Calculations with RPBE in GPAW give the density of states near the Fermi level and Fermi velocity of the 6 crystals that contain zinc listed below. All calculations start from structures that had been relaxed with PBE. No calculation enters the mean atomic mass, which is fixed by the formula of each crystal.

| crystal | DOS within 0.2 eV of the Fermi level (states/eV per atom) | mean atomic mass (u) | mean Fermi velocity (×10⁵ m/s) |
|---|---|---|---|
| Ta2ZnGe (Pmmm) | 0.477 | 125.0 | 5.1 |
| ZnNiBi2 (P-3m1) | 0.453 | 135.5 | 6.2 |
| Zn3Cd (Pmm2) | 0.266 | 77.1 | 11.0 |
| ZnSnTe2 (R-3m) | 0.306 | 109.8 | 6.9 |
| ZnPbTe2 (R-3m) | 0.159 | 131.9 | 5.6 |
| ZnCdTe2 (R-3m) | 0.459 | 108.2 | 5.2 |

Of all entries, Zn3Cd shows the highest Fermi velocity and Ta2ZnGe the lowest Fermi velocity. As a rule, though not without exceptions, a higher density of states near the Fermi level goes with a lower Fermi velocity in this table. Compare ZnSnTe2 with ZnPbTe2: a higher density of states near the Fermi level for ZnSnTe2 (0.306 states/eV per atom against 0.159 states/eV per atom) comes with a higher Fermi velocity (6.9 ×10⁵ m/s against 5.6 ×10⁵ m/s).